**Results for crystals of three elements: elastic constant C11 and shear modulus**

Listed below are 11 crystals of three elements together with their elastic constant C11 and shear modulus. These values were obtained from PBEsol calculations in VASP 6.6.1.

```
crystal,structure,C11 (GPa),shear modulus (GPa)
Rb2SnCl6,Fm-3m,20,7
LiInTe2,I-42d,33,10
Na3PS4,I-43m,51,5
Na2Cd3Se4,P-43m,52,11
RbCdP,P4/nmm,70,18
Zn5Te3Se2,R3m,95,25
LuNiBi,half-Heusler,187,57
SrRh2P2,I4/mmm,200,43
MgZnO2,I4_1/amd,276,94
SiSnC2,P6_3mc,334,114
NbMoN2,P-3m1,560,224
```

The shear modulus ranges from 5 GPa for Na3PS4 to 224 GPa for NbMoN2. In general, crystals with a higher elastic constant C11 also have a higher shear modulus, although the relation is not strict. The tendency is not followed by Na3PS4 and Rb2SnCl6. Here Na3PS4 has the higher elastic constant C11, 51 GPa compared with 20 GPa, while its shear modulus of 5 GPa is lower than the value of 7 GPa for Rb2SnCl6.